# Maximum zone-centre phonon frequency without LO shift and band gap in a set of crystals of space group R32

This table collects r2SCAN results for the maximum zone-centre phonon frequency without LO shift and band gap of 20 crystals of space group R32. I performed the calculations with the unnamed code. The mean atomic mass is taken from the formula of each crystal and does not come from the computations.

| crystal | max. phonon at Γ, no LO shift (cm⁻¹) | mean atomic mass (u) | band gap (eV) |
|---|---|---|---|
| Ta2WN3 | 582 | 98.0 | 0.0 |
| W5Mo3 | 269 | 150.9 | 0.0 |
| Ti3Al2Mo3 | 337 | 60.7 | 0.0 |
| Pd5Sn | 202 | 108.5 | 0.0 |
| Ni3S2 | 357 | 48.0 | 0.0 |
| Cu5Sn | 232 | 72.7 | 0.0 |
| IrRu5 | 255 | 116.3 | 0.0 |
| In4Se3S3 | 289 | 79.2 | 0.2 |
| CrBiO3 | 618 | 61.8 | 1.0 |
| AlBiO3 | 628 | 56.8 | 1.5 |
| BaTiAl2O6 | 804 | 33.5 | 1.9 |
| LaIn2BiO6 | 641 | 67.4 | 2.3 |
| GaInO3 | 647 | 46.5 | 2.4 |
| BaHfAl2O6 | 764 | 46.6 | 3.8 |
| SrZrAl2O6 | 797 | 32.9 | 4.0 |
| SrHfAl2O6 | 799 | 41.6 | 4.4 |
| ScGaO3 | 665 | 32.5 | 4.6 |
| YAlO3 | 716 | 32.8 | 4.8 |
| YScO3 | 612 | 36.4 | 4.9 |
| CsBe2BO3F2 | 1298 | 27.5 | 6.7 |

I observe a tendency for the maximum zone-centre phonon frequency without LO shift to decrease as the mean atomic mass increases, with some exceptions. An exception is found for LaIn2BiO6 and Ni3S2: the mean atomic mass of LaIn2BiO6 is higher (67.4 u against 48.0 u), yet its maximum zone-centre phonon frequency without LO shift is higher (641 cm⁻¹ against 357 cm⁻¹). Averaged over the 12 crystals that contain oxygen, the maximum zone-centre phonon frequency without LO shift is 749 cm⁻¹. The remaining crystals average 315 cm⁻¹. At the upper end of the maximum zone-centre phonon frequency without LO shift values lies CsBe2BO3F2 with 1298 cm⁻¹. At the lower end lies Pd5Sn with 202 cm⁻¹.